# Exercise: volume per atom and minimum optical phonon frequency for a set of crystals that contain sulfur

The volume per atom and minimum optical phonon frequency of 10 crystals that contain sulfur appear in the table that follows. They come from calculations with SevenNet-l3i5, carried out in SevenNet. The mean atomic mass column is obtained from the formula alone, not from the computed results.

| crystal | structure | mean atomic mass (u) | volume per atom (Å³) | min. optical phonon at Γ (cm⁻¹) |
|---|---|---|---|---|
| Hg3Te2S | P-3m1 | 148.17 | 26.45 | −91.2 |
| AgBiS2 | R-3m | 95.24 | 22.65 | 48.6 |
| Ag4Sb4Se7S | R3m | 93.96 | 23.91 | −29.2 |
| Cd5SeS4 | C2/m | 76.93 | 21.47 | 48.4 |
| CdSn4S5 | I4/mmm | 74.75 | 24.54 | −95.2 |
| Zn7Te2Se2S3 | Imm2 | 69.07 | 23.70 | 33.7 |
| VSi2BiS2 | P4mm | 63.37 | 17.68 | −71.6 |
| Li2NbBiS6 | R-3 | 50.81 | 21.39 | −69.3 |
| Y4S3O3 | P2/m | 49.98 | 18.58 | −144.2 |
| Mg2Cu2SeS3 | P3m1 | 43.86 | 21.13 | 41.4 |

The highest minimum optical phonon frequency in the table belongs to AgBiS2, at 48.6 cm⁻¹, and the lowest to Y4S3O3, at −144.2 cm⁻¹. The mean atomic mass does not follow the minimum optical phonon frequency in any obvious way here. If we group together the 4 crystals that contain selenium, their minimum optical phonon frequencies average 23.6 cm⁻¹. The other crystals average −70.5 cm⁻¹. Look first at the sign of each phonon frequency in the table. A minus sign marks an imaginary frequency, and one such frequency is enough to show that the structure is not stable in this form.